# Elastic constant C33, Young's modulus, density and volume per atom of crystals of space group P-3m1: calculated values

Calculations were carried out with UPET 0.3.1 at the PET-OMat-S+D3(BJ) level for 8 crystals of space group P-3m1. The elastic constant C33, Young's modulus, density and volume per atom obtained are listed below.

```
crystal     C33 (GPa)  Young's modulus (GPa)  density (g/cm³)  volume per atom (Å³)
GeSn3Se6S2      17.27                  36.53              5.6                23.985
Al2S3           56.46                  73.63              2.8                18.055
YSc2N3         386.97                 341.84              5.0                12.254
HfSeS           52.53                  69.68              7.0                22.885
GaInSe2         41.30                  39.57              5.3                26.995
In2S3           39.87                  55.41              4.9                22.290
CaMg2Se3       118.28                 104.66              4.2                21.658
Ga2S3           59.00                  80.89              4.2                18.718
```

Of all entries, YSc2N3 has the highest elastic constant C33 and GeSn3Se6S2 the lowest, with 386.97 GPa and 17.27 GPa respectively. Crystals with a higher elastic constant C33 tend to have a higher Young's modulus as well. A departure from this tendency is seen for GaInSe2 and In2S3. Although the elastic constant C33 of GaInSe2 (41.30 GPa) is higher than that of In2S3 (39.87 GPa), its Young's modulus is lower, at 39.57 GPa against 55.41 GPa. The 5 crystals that contain sulfur have a mean elastic constant C33 of 45.03 GPa, while the mean for the others is 182.18 GPa.